The table lists the density of states near the Fermi level and work function of 12 films with (101) faces, calculated with r2SCAN in VASP 6.6.1. Before these calculations, the structures were relaxed with PBEsol.

```
crystal         crystal structure                     film  DOS within 0.2 eV of the Fermi level (states/eV per atom)  work function (eV)
WSi2(101)                  I4/mmm                   11.9 Å                                                      0.402               5.139
W2Ge3As(101)                    –  12 Å, As at the surface                                                      0.277               4.823
MnAl(101)                  P4/mmm                   12.8 Å                                                      0.571               4.694
BaRu2SbAs(101)                  –   8 Å, Sb at the surface                                                      0.859               4.426
BaRu2P2(101)               I4/mmm                   11.4 Å                                                      0.491               4.243
MnSn2(101)                 I4/mcm                    4.1 Å                                                      0.622               4.242
CsFe2As2(101)              I4/mmm                    3.6 Å                                                      0.646               4.230
BaRu2As2(101)              I4/mmm                    7.8 Å                                                      0.820               4.179
PdPb2(101)                 I4/mcm                    4.4 Å                                                      0.431               4.122
Zr2Nb3Rh5(101)                  –  11 Å, Zr at the surface                                                      0.795               4.062
HfTi3Pd2(101)                   –  12 Å, Hf at the surface                                                      0.828               3.273
Ti2Pd(101)                      –  12 Å, Ti at the surface                                                      0.901               3.252
```

On the whole, the work function is smaller where the density of states near the Fermi level is higher. Compare BaRu2SbAs(101) with PdPb2(101): the density of states near the Fermi level is 0.859 states/eV per atom and 0.431 states/eV per atom respectively, so BaRu2SbAs(101) has the higher density of states near the Fermi level, yet its work function is larger (4.426 eV against 4.122 eV).